Using r2SCANh as implemented in the unnamed code, we computed the band gaps of 13 crystals of three elements, and the table shows them side by side. These calculations start from structures that had already been relaxed with r2SCAN. One column stands apart: the mean atomic mass follows from the composition, not from the calculations.

```json
[
  {"crystal": "MgSiO3", "structure": "R3c", "mean atomic mass (u)": 20.1, "band gap (eV)": 7.4},
  {"crystal": "ScAlO3", "structure": "R3c", "mean atomic mass (u)": 24.0, "band gap (eV)": 6.3},
  {"crystal": "Sc3Al2N5", "structure": "I4/mmm", "mean atomic mass (u)": 25.9, "band gap (eV)": 1.3},
  {"crystal": "K2TiF6", "structure": "P-3m1", "mean atomic mass (u)": 26.7, "band gap (eV)": 6.6},
  {"crystal": "HfSi4C5", "structure": "I-4", "mean atomic mass (u)": 35.1, "band gap (eV)": 2.7},
  {"crystal": "LaAlO3", "structure": "R-3c", "mean atomic mass (u)": 42.8, "band gap (eV)": 5.2},
  {"crystal": "YGa4N5", "structure": "C2/m", "mean atomic mass (u)": 43.8, "band gap (eV)": 2.6},
  {"crystal": "Ge3Sn3N8", "structure": "R-3m", "mean atomic mass (u)": 49.0, "band gap (eV)": 2.0},
  {"crystal": "MgHfO3", "structure": "R3c", "mean atomic mass (u)": 50.2, "band gap (eV)": 6.8},
  {"crystal": "Sc2GeTe", "structure": "I-42d", "mean atomic mass (u)": 72.5, "band gap (eV)": 1.2},
  {"crystal": "In2GeTe", "structure": "I-42d", "mean atomic mass (u)": 107.5, "band gap (eV)": 0.6},
  {"crystal": "Cd2TeSe", "structure": "I-42d", "mean atomic mass (u)": 107.8, "band gap (eV)": 1.5},
  {"crystal": "Zn2HgTe3", "structure": "P1", "mean atomic mass (u)": 119.0, "band gap (eV)": 1.0}
]
```

Of all the crystals listed, MgSiO3 has the largest band gap (7.4 eV) and In2GeTe the smallest band gap (0.6 eV). Where the band gap is larger, the mean atomic mass is usually lower. One pair that goes against it is MgHfO3 and Sc3Al2N5. Although MgHfO3 has the larger band gap, 6.8 eV compared with 1.3 eV, its mean atomic mass of 50.2 u is higher than the 25.9 u of Sc3Al2N5. A mean band gap of 6.4 eV for the 4 crystals that contain oxygen stands against 2.2 eV for all the others.